# Computed formation energy and density for crystals that contain antimony

We calculated the formation energy and density of 11 crystals that contain antimony with PBE, using VASP 6.6.1, and list them in the following table. Unlike the calculated columns, the mean atomic mass comes from the formula.

| crystal | structure | formation energy (eV/atom) | mean atomic mass (u) | density (g/cm³) |
|---|---|---|---|---|
| Cs5Sr2Bi2Sb | I4mm | −0.55 | 138.0 | 4.402 |
| AlGaInSb2As | Cm | −0.18 | 88.3 | 4.912 |
| AlIn5Sb4P2 | P3m1 | −0.12 | 95.8 | 4.992 |
| Ga2In2Sb2AsP | Pm | −0.16 | 89.8 | 5.145 |
| GaInSbAs | I2_12_12_1 | −0.19 | 95.3 | 5.318 |
| ScGeSbTe4 | Cccm | −0.38 | 107.1 | 5.720 |
| Y3SbC | Pm-3m | −0.69 | 80.1 | 5.744 |
| GeSb | NiAs type | 0.17 | 97.2 | 6.474 |
| TaNbSb2O10 | P1 | −2.03 | 48.4 | 6.563 |
| Ag4SbAs | P4mm | 0.09 | 104.7 | 8.514 |
| Au3Pb2Sb3O8 | R32 | −0.55 | 93.7 | 9.743 |

Of all entries, Au3Pb2Sb3O8 has the highest density, at 9.743 g/cm³, and Cs5Sr2Bi2Sb the lowest density, at 4.402 g/cm³. Knowing the density of a crystal here says little about its mean atomic mass. For GeSb and TaNbSb2O10, the density is almost the same, 6.474 g/cm³ and 6.563 g/cm³, whereas the mean atomic mass is clearly different, 97.2 u and 48.4 u.